Table of maximum zone-centre phonon frequency without LO shift and density of states near the Fermi level for crystals of space group Fm-3m

This table gives maximum zone-centre phonon frequency without LO shift and density of states near the Fermi level for 18 crystals of space group Fm-3m. They were computed in GPAW at the PBE level.

| crystal | max. phonon at Γ, no LO shift (cm⁻¹) | DOS within 0.2 eV of the Fermi level (states/eV per atom) |
|---|---|---|
| CsK3 | 63.0 | 0.93 |
| K3Ba | 78.8 | 1.20 |
| AuSn3 | 87.1 | 0.47 |
| Sr3Hg | 109.9 | 0.93 |
| Sr3Cd | 111.0 | 1.00 |
| Sr3In | 112.6 | 0.76 |
| LaMg3 | 222.8 | 0.52 |
| Nb3Mo | 232.9 | 1.10 |
| Fe3Sn | 243.7 | 0.89 |
| GaFe3 | 274.3 | 0.96 |
| Mo3Si | 290.5 | 0.74 |
| Li3Pb | 330.0 | 0.33 |
| Li3Mg | 330.0 | 0.54 |
| Li3Ag | 350.9 | 0.38 |
| Li3Zn | 366.1 | 0.46 |
| Li3Ga | 373.8 | 0.40 |
| Ba2TiNbO6 | 679.6 | 0.22 |
| LaH3 | 941.5 | 0.02 |

The density of states near the Fermi level is highest for K3Ba (1.20 states/eV per atom) and lowest for LaH3 (0.02 states/eV per atom). Crystals with a higher maximum zone-centre phonon frequency without LO shift mostly have a lower density of states near the Fermi level.

The tendency does not hold for GaFe3 and AuSn3. Although the maximum zone-centre phonon frequency without LO shift of GaFe3, 274.3 cm⁻¹, is higher than that of AuSn3, 87.1 cm⁻¹, its density of states near the Fermi level of 0.96 states/eV per atom is higher than the 0.47 states/eV per atom of AuSn3. The 5 crystals that contain lithium have a mean density of states near the Fermi level of 0.42 states/eV per atom, the others one of 0.75 states/eV per atom.